Below are 15 films that contain copper. Their density of states near the Fermi level and net spin moment per atom were computed at the r2SCAN level with the unnamed plane-wave code. All crystal structures had been optimized with PBE before the calculations.

| crystal | crystal structure | film | DOS within 0.2 eV of the Fermi level (states/eV per atom) | net moment per atom (μB) |
|---|---|---|---|---|
| Cu3SeO2(101) | – | 8 Å, Se at the surface | 0.33 | 0.1 |
| Mg3Zn4Cu2O9(010) | – | 15 Å, Cu at the surface | 0.09 | 0.1 |
| Cu3SO2(101) | – | 8 Å, S at the surface | 0.30 | 0.1 |
| NiCu3Pt2(10-10) | P-3m1 | 4.7 Å | 0.78 | 0.2 |
| Al6Co2Cu4Pt3(001) | – | 13 Å, Co at the surface | 0.34 | 0.2 |
| Al6Co5Ni5Cu4(110) | – | 10 Å, Cu at the surface | 0.52 | 0.3 |
| Ti2CuSi(010) | – | 7 Å, Cu at the surface | 0.79 | 0.3 |
| Co2Cu5Pt7(11-20) | – | 10 Å, Co at the surface | 0.54 | 0.4 |
| CuAuPtRu(110) | Pmm2 | 9.0 Å | 0.76 | 0.4 |
| FeCu4(10-11) | R-3m | 8.8 Å | 0.45 | 0.6 |
| CoCu(11-20) | WC type | 8.7 Å | 0.58 | 0.9 |
| Co2CuAg(110) | P4mm | 7.6 Å | 0.54 | 0.9 |
| Co2Cu(110) | – | 8 Å, Cu at the surface | 0.82 | 1.2 |
| Fe5Ni7Cu2(001) | – | 9 Å, Cu at the surface | 0.79 | 1.4 |
| Fe6CoCu(010) | – | 8 Å, Cu at the surface | 0.64 | 2.3 |

The net spin moment per atom and the density of states near the Fermi level go roughly hand in hand here. A larger net spin moment per atom generally comes with a higher density of states near the Fermi level. FeCu4(10-11) and NiCu3Pt2(10-10) run against this tendency. Although FeCu4(10-11) has the larger net spin moment per atom (0.6 μB, compared with 0.2 μB for NiCu3Pt2(10-10)), its density of states near the Fermi level of 0.45 states/eV per atom is lower than the 0.78 states/eV per atom of NiCu3Pt2(10-10).